Computed mean nearest-neighbour distance, basal-plane product of resistivity and mean free path, c-axis phonon-limited resistivity at 300 K and basal-plane Drude plasma energy of crystals of space group I4mm

For 10 crystals of space group I4mm, the mean nearest-neighbour distance, basal-plane product of resistivity and mean free path, c-axis phonon-limited resistivity at 300 K and basal-plane Drude plasma energy given here were computed with PBEsol, using the unnamed code.

| crystal | mean nearest-neighbour distance (Å) | basal-plane product of resistivity and mean free path (×10⁻¹⁶ Ω m²) | c-axis phonon-limited resistivity at 300 K (μΩ cm) | basal-plane Drude plasma energy (eV) |
|---|---|---|---|---|
| TiWGe | 2.71 | 20.47 | 30.45 | 3.1 |
| LaRuSi3 | 2.50 | 20.25 | 17.74 | 3.8 |
| SrMg2InGe | 2.87 | 18.59 | 32.27 | 4.7 |
| CaIrSi3 | 2.49 | 17.28 | 25.41 | 4.2 |
| BaIn2AuGe | 2.82 | 16.78 | 50.45 | 4.8 |
| TiAlAg | 2.74 | 14.42 | 17.24 | 3.9 |
| BaAuSi2Ge | 2.70 | 13.94 | 74.15 | 5.8 |
| TaSiGe | 2.71 | 11.98 | 12.46 | 6.0 |
| SnAs | 2.70 | 9.48 | 44.89 | 8.6 |
| TaWMo | 2.73 | 8.84 | 4.19 | 7.2 |

Of the crystals in the table, SrMg2InGe has the largest mean nearest-neighbour distance, at 2.87 Å, and CaIrSi3 has the smallest, at 2.49 Å. No consistent pattern links the mean nearest-neighbour distance to the basal-plane Drude plasma energy among these crystals.